Here we have 9 crystals that contain magnesium, and for each one the table lists the minimum optical phonon frequency, Debye temperature, mean nearest-neighbour distance and elastic constant C13, all calculated with PET-OMAD-S in UPET.

```
crystal    structure  min. optical phonon at Γ (cm⁻¹)  elastic Debye temperature (K)  mean nearest-neighbour distance (Å)  C13 (GPa)
KMgSb         P4/nmm                             75.0                          219.8                               3.1340         13
SrMg2InSn       I4mm                             64.5                          241.8                               2.9944         25
MgCu3           R-3m                             82.5                          302.1                               2.5489         64
MgGeAs2        I-42d                             61.0                          278.0                               2.4823         43
MgSiO3           R-3                            278.1                          918.2                               1.8182         77
NaMgBi        P4/nmm                             57.3                          179.9                               3.0530         12
LuMgAlC2       P-4m2                            133.7                          526.7                               2.2213         25
MgZnCu6       P4/mmm                            121.9                          361.2                               2.5543        104
Mg6HgTe7         R3m                             12.6                          151.1                               2.7896         31
```

Nothing in the table has a minimum optical phonon frequency above that of MgSiO3, 278.1 cm⁻¹, or below that of Mg6HgTe7, 12.6 cm⁻¹. As a rough rule in this table, a higher Debye temperature goes along with a higher minimum optical phonon frequency, with some exceptions. Not every pair fits. With 278.0 K, MgGeAs2 has a higher Debye temperature than KMgSb (219.8 K), and still its minimum optical phonon frequency of 61.0 cm⁻¹ is lower than that of KMgSb, 75.0 cm⁻¹.